### Values of band gap, mean nearest-neighbour distance and surface energy calculated for films with (11-20) faces that contain oxygen

The band gap, mean nearest-neighbour distance and surface energy reported here for 10 films with (11-20) faces that contain oxygen are calculated values. They were obtained with the unnamed code, using r2SCAN+D3(BJ).

\begin{tabular}{lrrrrr}
\hline
crystal & crystal structure & film & band gap (eV) & mean nearest-neighbour distance (Å) & surface energy (J/m²) \\
\hline
ScAlO3(11-20) & R3c & 7.7 Å & 4.33 & 1.8887 & 1.948 \\
MgTiO3(11-20) & R3c & 10.1 Å & 3.30 & 1.8737 & 1.814 \\
InBiO3(11-20) & R3c & 11.7 Å & 2.69 & 2.1211 & 1.267 \\
ZnGeO3(11-20) & R-3 & 5.0 Å & 2.67 & 1.8467 & 1.458 \\
LiSbO3(11-20) & R-3 & 5.2 Å & 2.61 & 1.9311 & 1.284 \\
CuScO2(11-20) & P6\_3/mmc & 8.1 Å & 2.45 & 1.8717 & 1.443 \\
ScInCdO4(11-20) & R3m & 8.5 Å & 2.02 & 2.0796 & 1.304 \\
ScGaCu2O4(11-20) & P-3m1 & 4.6 Å & 1.07 & 1.8480 & 1.404 \\
ScInCu2O4(11-20) & P-3m1 & 8.1 Å & 0.75 & 1.8805 & 1.326 \\
Ti6NO2(11-20) & P-31m & 7.7 Å & 0.00 & 2.0278 & 3.241 \\
\hline
\end{tabular}

The band gap is largest for ScAlO3(11-20) (4.33 eV) and smallest for Ti6NO2(11-20) (0.00 eV). Within this set, the band gaps and surface energies show no evident correlation. Among the crystals in the table, 3 contain copper. Their mean band gap is 1.42 eV, while that of the others is 2.52 eV.